Crystals with the Heusler structure compared by mean nearest-neighbour distance and product of resistivity and mean free path

This table holds calculated values of mean nearest-neighbour distance and product of resistivity and mean free path for 14 crystals with the Heusler structure. The calculations used PBEsol and were run in the unnamed code.

```
crystal  mean nearest-neighbour distance (Å)  resistivity × mean free path (×10⁻¹⁶ Ω m²)
Al2CuIr                                2.583                                         8.5
VAlNi2                                 2.482                                        10.3
Al2CoAu                                2.602                                         8.1
MgScZn2                                2.812                                        12.2
MgScAu2                                2.861                                         9.3
Hf2AlCu                                2.824                                        28.9
TaNbSi2                                2.707                                         7.7
TaAlNi2                                2.563                                        12.0
ZrAlCu2                                2.672                                        12.1
MgScCu2                                2.731                                         9.1
AlRu2W                                 2.628                                         9.0
TaNbAl2                                2.770                                         7.0
ZrAlCd2                                2.942                                         8.9
Al2PtIr                                2.623                                         8.0
```

No crystal in the table exceeds the product of resistivity and mean free path of Hf2AlCu, and none falls below that of TaNbAl2. In these data, the product of resistivity and mean free path does not follow the mean nearest-neighbour distance in any clear way. The 4 crystals that contain copper have a mean product of resistivity and mean free path of 14.6 ×10⁻¹⁶ Ω m², the others one of 9.2 ×10⁻¹⁶ Ω m². MgScZn2 and Hf2AlCu nearly match in mean nearest-neighbour distance (2.812 Å and 2.824 Å). In product of resistivity and mean free path they are clearly apart, with 12.2 ×10⁻¹⁶ Ω m² for MgScZn2 and 28.9 ×10⁻¹⁶ Ω m² for Hf2AlCu.